For 13 crystals of space group P3m1, the mean nearest-neighbour distance and density were calculated with SCAN, using GPAW, and are collected in the following table. No calculation was needed for the mean atomic mass, since it follows from the formula.

| crystal | mean nearest-neighbour distance (Å) | density (g/cm³) | mean atomic mass (u) |
|---|---|---|---|
| SiGe | 2.381 | 3.926 | 50.36 |
| SiSn | 2.512 | 4.526 | 73.40 |
| Zn2TeSe | 2.494 | 5.556 | 84.33 |
| Cd2TeS | 2.611 | 5.390 | 96.12 |
| Hg2TeSe | 2.709 | 7.958 | 151.94 |
| ZnCdSe2 | 2.497 | 5.488 | 83.93 |
| VGe2B | 2.208 | 5.727 | 51.75 |
| TaGe2B | 2.290 | 8.359 | 84.25 |
| HgCdTe2 | 2.812 | 6.871 | 142.05 |
| Si3Sn | 2.417 | 3.615 | 50.74 |
| Si3Ge4Sn | 2.426 | 4.463 | 61.69 |
| Cd2TeSe | 2.692 | 5.691 | 107.85 |
| ZrSi3Ge4 | 2.429 | 4.194 | 58.25 |

Where the mean atomic mass is higher, the mean nearest-neighbour distance is mostly larger too. An exception is seen with TaGe2B and ZrSi3Ge4: TaGe2B has the higher mean atomic mass (84.25 u against 58.25 u), yet its mean nearest-neighbour distance (2.290 Å) is smaller than that of ZrSi3Ge4 (2.429 Å). Another case of this kind is given by Zn2TeSe and SiSn. The mean atomic mass of Zn2TeSe is higher, at 84.33 u against 73.40 u, but the mean nearest-neighbour distance of Zn2TeSe is smaller, with 2.494 Å compared with 2.512 Å for SiSn. The largest mean nearest-neighbour distance in the table is found for HgCdTe2 (2.812 Å), and the smallest for VGe2B (2.208 Å).